### Calculated density of states near the Fermi level, degree of spin polarisation near the Fermi level and maximum atomic spin moment for crystals that contain tellurium

We calculated the density of states near the Fermi level, degree of spin polarisation near the Fermi level and maximum atomic spin moment of 11 crystals that contain tellurium with LDA, using CP2K. The results are shown in the table below. Before these calculations, the crystal structures had been relaxed with rev-vdW-DF2. The mean atomic mass is given for reference. It follows from the formula and is not something the calculations produce.

```
crystal	structure	DOS within 0.2 eV of the Fermi level (states/eV per atom)	degree of spin polarisation (%)	max. spin moment of an atom (μB)	mean atomic mass (u)
Fe2TeSe	P4mm	0.81	17	2.181	80
TiMoTe2S2	P-6m2	0.75	17	0.219	77
FeTe	P4/nmm	0.67	29	2.354	92
CrCuTe2	P-4m2	0.59	100	3.400	93
VMnTe4	P-6m2	0.58	25	3.285	103
CrTe2	P-3m1	0.51	49	3.060	102
MnNiTe2	R3m	0.47	33	3.694	92
VGe2SbTe5	P3m1	0.45	91	2.608	106
CrPTe3	C2/m	0.34	4	3.263	93
Mg2Mn2Te2SeS	P4mm	0.17	3	4.787	66
Mn2Sb2Te5	P-3m1	0.16	22	4.624	110
```

As a rule, crystals with a larger maximum atomic spin moment have a lower density of states near the Fermi level, though the rule does not hold in every case. We can see an exception when we compare CrCuTe2 with VGe2SbTe5. CrCuTe2 has the larger maximum atomic spin moment (3.400 μB against 2.608 μB), and yet its density of states near the Fermi level of 0.59 states/eV per atom is higher than the 0.45 states/eV per atom of VGe2SbTe5. Of all the crystals in the table, Mg2Mn2Te2SeS has the largest maximum atomic spin moment, at 4.787 μB, and TiMoTe2S2 has the smallest maximum atomic spin moment, at 0.219 μB.